The table lists the mean nearest-neighbour distance and work function of 16 films that contain germanium, calculated with r2SCAN in GPAW 26.7.0.

\begin{tabular}{lrrrr}
\hline
crystal & crystal structure & film & mean nearest-neighbour distance (Å) & work function (eV) \\
\hline
GeC5(11-20) & P3m1 & 4.1 Å & 1.52 & 5.34 \\
Si2GeC5(010) & Cm & 7.5 Å & 1.68 & 5.05 \\
Si2GeC(110) & I-42d & 5.3 Å & 1.98 & 4.88 \\
GeC(001) & rock salt & 15.2 Å & 2.15 & 4.62 \\
AlGeP(11-20) & P3m1 & 5.9 Å & 2.35 & 5.18 \\
TiNiSiGe(100) & Pmn2\_1 & 5.8 Å & 2.42 & 4.50 \\
Pt2SiGe(100) & Pmn2\_1 & 3.6 Å & 2.44 & 5.00 \\
PdGe(010) & Pnma & 3.5 Å & 2.52 & 4.93 \\
VWSi2Ge2(110) & P4/mmm & 6.8 Å & 2.53 & 4.27 \\
W2Si3Ge(010) & Amm2 & 4.6 Å & 2.54 & 4.54 \\
RuGe(110) & CsCl type & 8.5 Å & 2.56 & 4.73 \\
TiGe2(010) & Fddd & 6.4 Å & 2.60 & 4.66 \\
Hf2Ge(101) & I4/mcm & 8.2 Å & 2.76 & 3.56 \\
SrGe2(11-20) & CdI2 type & 10.3 Å & 2.76 & 3.58 \\
In2Ge(110) & antifluorite & 9.5 Å & 2.91 & 4.19 \\
Ge2Pb(001) & – & 7 Å, Ge at the surface & 2.96 & 4.35 \\
\hline
\end{tabular}

In most pairs of crystals, the one whose mean nearest-neighbour distance is larger has the smaller work function. PdGe(010) has a larger mean nearest-neighbour distance than GeC(001) (2.52 Å against 2.15 Å), yet its work function is larger, at 4.93 eV against 4.62 eV. The mean nearest-neighbour distance is largest for Ge2Pb(001), with 2.96 Å, and smallest for GeC5(11-20), with 1.52 Å.